### Calculated formation energy, mean nearest-neighbour distance and band gap for crystals that contain barium

This table holds calculated formation energy, mean nearest-neighbour distance and band gap for 11 crystals that contain barium. The method was r2SCAN, run in VASP.

```
crystal     structure  formation energy (eV/atom)  mean nearest-neighbour distance (Å)  band gap (eV)
BaSrScNbO6         R3                       -3.46                                2.148           3.37
Ba3SrTi2O8       Amm2                       -3.33                                2.181           2.27
Ba3HfSnO7        I4mm                       -3.11                                2.238           3.59
BaSrZrSnO6      F-43m                       -3.08                                2.233           5.06
Ba2ScRuO6       Fm-3m                       -2.81                                2.164           0.65
KBaI3          P4/mbm                       -1.97                                3.485           3.90
Ba2TiNbS6       P-3m1                       -1.87                                2.645           0.00
BaCaCu4O4       I-4m2                       -1.51                                1.958           1.89
Ba4As3          I-43d                       -1.31                                3.316           0.00
Ba2AuSbTe4       Pmmm                       -0.82                                3.228           0.00
BaGa3Sn2        P-3m1                       -0.29                                2.949           0.00
```

The highest formation energy belongs to BaGa3Sn2, with -0.29 eV/atom. The lowest formation energy belongs to BaSrScNbO6, with -3.46 eV/atom. Crystals with a larger band gap tend to have a lower formation energy. The rule is not strict.

BaSrZrSnO6 is an exception. Its band gap is larger than that of BaSrScNbO6 (5.06 eV against 3.37 eV). Yet its formation energy is higher: -3.08 eV/atom against -3.46 eV/atom. The same happens with KBaI3 and Ba3SrTi2O8. Of the two, KBaI3 has the larger band gap: 3.90 eV as against 2.27 eV. But the formation energy of KBaI3 is higher than that of Ba3SrTi2O8, at -1.97 eV/atom as against -3.33 eV/atom. Split the table in two. The 6 crystals that contain oxygen have a mean formation energy of -2.88 eV/atom. The others have a mean of -1.25 eV/atom.